# Densities of states near the Fermi level across a set of crystals that contain copper

The table below gives the densities of states near the Fermi level of 8 crystals that contain copper, calculated with RPBE in VASP. The crystal structures were relaxed beforehand with a different method, PBE. Unlike the other columns, the mean atomic mass needs no calculation, since the formula alone fixes it.

```
crystal,structure,mean atomic mass (u),DOS within 0.2 eV of the Fermi level (states/eV per atom)
InCuTe2,C2/m,108.4,0.659
GaCuTe2,R-3m,97.1,0.611
Cu3Pt,Cu3Au type,96.4,0.433
InNiCu,P3m1,79.0,0.510
CoCu3,R-3m,62.4,0.623
InCu3O2,R-3m,56.2,0.050
GaCuS2,R3m,49.3,0.140
Al6Cu2Ru,P-3m1,43.3,0.390
```

Of all the crystals listed, InCuTe2 has the highest density of states near the Fermi level (0.659 states/eV per atom) and InCu3O2 the lowest (0.050 states/eV per atom). In most cases, going to a crystal with a higher mean atomic mass also brings a higher density of states near the Fermi level. Cu3Pt and CoCu3 run against this: Cu3Pt has the higher mean atomic mass (96.4 u against 62.4 u), yet its density of states near the Fermi level is lower (0.433 states/eV per atom against 0.623 states/eV per atom).